Table of net spin moment per atom, density and mean nearest-neighbour distance for crystals that contain oxygen

For 9 crystals that contain oxygen, net spin moment per atom, density and mean nearest-neighbour distance were computed with PBE, using VASP, and are collected below.

```json
[
  {"crystal": "VO2 (I4/m)", "net moment per atom (μB)": 0.3, "density (g/cm³)": 3.8, "mean nearest-neighbour distance (Å)": 1.85},
  {"crystal": "TiV3O8 (Cmmm)", "net moment per atom (μB)": 0.2, "density (g/cm³)": 4.5, "mean nearest-neighbour distance (Å)": 1.92},
  {"crystal": "SrCaRu2O6 (I-42m)", "net moment per atom (μB)": 0.4, "density (g/cm³)": 5.9, "mean nearest-neighbour distance (Å)": 2.10},
  {"crystal": "MgMnTeO (Pm)", "net moment per atom (μB)": 0.0, "density (g/cm³)": 5.4, "mean nearest-neighbour distance (Å)": 2.30},
  {"crystal": "BaCrO2 (P4/mmm)", "net moment per atom (μB)": 0.0, "density (g/cm³)": 5.8, "mean nearest-neighbour distance (Å)": 2.20},
  {"crystal": "VMn2BiO7 (Cm)", "net moment per atom (μB)": 0.7, "density (g/cm³)": 5.8, "mean nearest-neighbour distance (Å)": 1.86},
  {"crystal": "Li2InFeO4 (I-4m2)", "net moment per atom (μB)": 0.0, "density (g/cm³)": 5.0, "mean nearest-neighbour distance (Å)": 2.09},
  {"crystal": "NdYO3 (P3m1)", "net moment per atom (μB)": 0.6, "density (g/cm³)": 6.4, "mean nearest-neighbour distance (Å)": 2.32},
  {"crystal": "NaLaRu2O6 (P4/mmm)", "net moment per atom (μB)": 0.1, "density (g/cm³)": 6.3, "mean nearest-neighbour distance (Å)": 2.10}
]
```

Sorting by mean nearest-neighbour distance roughly sorts by density as well, with a larger mean nearest-neighbour distance usually meaning a higher density. An exception is MgMnTeO against SrCaRu2O6. Its mean nearest-neighbour distance is larger (2.30 Å against 2.10 Å), yet its density is lower (5.4 g/cm³ against 5.9 g/cm³).

Also off the trend are Li2InFeO4 and VMn2BiO7. The mean nearest-neighbour distance of Li2InFeO4 is larger (2.09 Å against 1.86 Å), while its density is lower than that of VMn2BiO7 (5.0 g/cm³ against 5.8 g/cm³). Of all entries, NdYO3 comes out with the highest density (6.4 g/cm³) and VO2 with the lowest density (3.8 g/cm³). The 3 crystals that contain vanadium have a mean density of 4.7 g/cm³, against 5.8 g/cm³ for the rest.